The table holds calculated mean nearest-neighbour distance and electron affinity. It covers 14 films that contain gallium. The method is PBEsol, and the program is VASP.

```
crystal              crystal structure                     film  mean nearest-neighbour distance (Å)  electron affinity (eV)
GaBi(110)                  zinc blende                    9.0 Å                                 2.73                     4.0
GaInSb2(11-20)                    P3m1                    4.5 Å                                 2.65                     3.8
Al2GaSb3(11-20)                   P3m1                    4.3 Å                                 2.62                     3.8
GaInSbAs(11-20)                   P3m1                    8.6 Å                                 2.56                     3.9
Al3GaBiAs3(11-20)                  R3m                   10.3 Å                                 2.48                     4.4
GaInAs2(100)                    Pmn2_1                    8.3 Å                                 2.48                     3.9
Al3Ga2Sb2As3(11-20)                R3m                    4.2 Å                                 2.47                     3.8
GaAs(10-10)                          –  10 Å, As at the surface                                 2.42                     4.0
Ga2In3P5(100)                       C2                    9.0 Å                                 2.42                     3.6
GaIn2P3(100)                      Imm2                    6.1 Å                                 2.41                     4.8
Al3Ga2As2P3(010)                    Cm                    3.9 Å                                 2.32                     3.8
ZnGaPS(11-20)                      R3m                    7.6 Å                                 2.30                     3.8
AlGa2P2N(11-20)                   P3m1                    7.3 Å                                 2.12                     4.2
ScGaN2(11-20)                     R-3m                    7.8 Å                                 2.06                     3.2
```

Sorting by electron affinity gives no clear order in mean nearest-neighbour distance. The mean nearest-neighbour distance ranges from 2.06 Å for ScGaN2(11-20) to 2.73 Å for GaBi(110).